Calculations with PBEsol in VASP gave the density, volume per atom and band gap of the 6 crystals that contain calcium in this table. The formula alone fixes the mean atomic mass, so it is not a result of the calculations.

| crystal | structure | mean atomic mass (u) | density (g/cm³) | volume per atom (Å³) | band gap (eV) |
|---|---|---|---|---|---|
| Ca4Ti2SiGeO12 | I4/mmm | 27.44 | 4.3 | 10.6 | 1.831 |
| CaInAs | P6_3/mmc | 76.61 | 5.2 | 24.7 | 0.000 |
| Ca3HfSnO7 | I4mm | 44.12 | 5.4 | 13.6 | 3.074 |
| CaZrCo4Si4 | C2/m | 47.94 | 5.8 | 13.7 | 0.000 |
| Ca2AuC | Cmcm | 72.28 | 5.9 | 20.3 | 0.000 |
| CaHfTiSnO6 | F-43m | 48.11 | 6.4 | 12.6 | 2.294 |

Crystals with a larger band gap mostly have a smaller volume per atom. Ca3HfSnO7 and Ca4Ti2SiGeO12 go against it. Although the band gap of Ca3HfSnO7 (3.074 eV) is larger than that of Ca4Ti2SiGeO12 (1.831 eV), its volume per atom (13.6 Å³) is larger than the 10.6 Å³ of Ca4Ti2SiGeO12. Split the table: 3 crystals contain oxygen, with a mean band gap of 2.400 eV. The others average 0.000 eV. Band gaps from PBEsol usually fall below measured ones.